Zinc-doped crystals: substitution energy and density of states near the Fermi level

We use VASP with PBEsol to calculate the substitution energy and density of states near the Fermi level of 17 zinc-doped crystals. The table shows the results.

| crystal | crystal structure | defect | substitution energy (eV) | DOS within 0.4 eV of the Fermi level (states/eV per atom) |
|---|---|---|---|---|
| ZrAl2 | P6_3/mmc | Zn-doped, cell of 36 atoms | 0.02 | 0.41 |
| Mg5Pb | P-62m | Zn-doped, cell of 36 atoms | 0.16 | 0.42 |
| CuAu3 | Cu3Au type | Zn-doped, cell of 32 atoms | −0.45 | 0.30 |
| NaCu2 | cubic Laves | Zn-doped, cell of 24 atoms | −0.37 | 0.29 |
| PtRhW6 | P4/mmm | Zn-doped, cell of 32 atoms | 1.15 | 0.80 |
| NiPdSi | P-62m | Zn-doped, cell of 27 atoms | 2.02 | 0.37 |
| Ti6AlInC2 | P4/mmm | Zn-doped, cell of 40 atoms | 0.46 | 0.66 |
| Co | fcc | Zn-doped, cell of 27 atoms | −0.09 | 1.09 |
| InPt5P | P4/mmm | Zn-doped, cell of 28 atoms | 0.14 | 0.25 |
| Li2Si | R-3m | Zn-doped, cell of 24 atoms | 0.33 | 0.19 |
| SrPdPtAs2 | Cmme | Zn-doped, cell of 30 atoms | 0.69 | 0.43 |
| Ga4In2Sb3P3 | Pmm2 | Zn-doped, cell of 24 atoms | 0.21 | 0.11 |
| Al4CuRu | I422 | Zn-doped, cell of 24 atoms | 0.42 | 0.49 |
| Sc3AlN | Pm-3m | Zn-doped, cell of 35 atoms | 0.45 | 0.42 |
| W2Si3Ge | P2/m | Zn-doped, cell of 24 atoms | 0.37 | 0.25 |
| ZrPtSi2 | Pmn2_1 | Zn-doped, cell of 32 atoms | 2.08 | 0.35 |
| Pt | fcc | Zn-doped, cell of 27 atoms | −1.43 | 1.33 |

The highest density of states near the Fermi level we find is that of Zn-doped Pt, 1.33 states/eV per atom, and the lowest density of states near the Fermi level is that of Zn-doped Ga4In2Sb3P3, 0.11 states/eV per atom. Sorting the crystals by density of states near the Fermi level does not bring the substitution energy into any clear order.

All defects here are neutral. Their energies refer to atoms exchanged with the pure elements.